The table below lists the minimum optical phonon frequency, mean nearest-neighbour distance and density of 9 crystals of space group P4/mmm, all calculated with PET-OMat-S in UPET.

| crystal | min. optical phonon at Γ (cm⁻¹) | mean nearest-neighbour distance (Å) | density (g/cm³) |
|---|---|---|---|
| Al2Rh | 181.9 | 2.549 | 5.12 |
| TaGa | 112.0 | 2.834 | 12.47 |
| TaRh6W | 104.5 | 2.723 | 14.00 |
| Al4NiPd | 101.2 | 2.491 | 4.62 |
| BaPd2P2 | 78.6 | 2.664 | 6.42 |
| Ga2Au | 50.8 | 2.591 | 9.71 |
| Re6GeSnC2 | -131.1 | 2.228 | 15.75 |
| ScNbCd2O6 | -223.6 | 2.126 | 5.71 |
| Ba2HfVO6 | -372.1 | 2.190 | 7.20 |

The minimum optical phonon frequency spans the range from -372.1 cm⁻¹ for Ba2HfVO6 to 181.9 cm⁻¹ for Al2Rh. Where the minimum optical phonon frequency is higher, the mean nearest-neighbour distance is usually larger as well. One pair that breaks the pattern is Al2Rh and TaRh6W. Although Al2Rh has a higher minimum optical phonon frequency (181.9 cm⁻¹, compared with 104.5 cm⁻¹ for TaRh6W), its mean nearest-neighbour distance is smaller (2.549 Å, compared with 2.723 Å). A negative entry among the phonon frequencies below should be read as an imaginary frequency. Its presence means that this form of the structure is not stable. Whether all of these crystals can be made is a question that calculations of this sort leave open. Some have never existed outside a computer.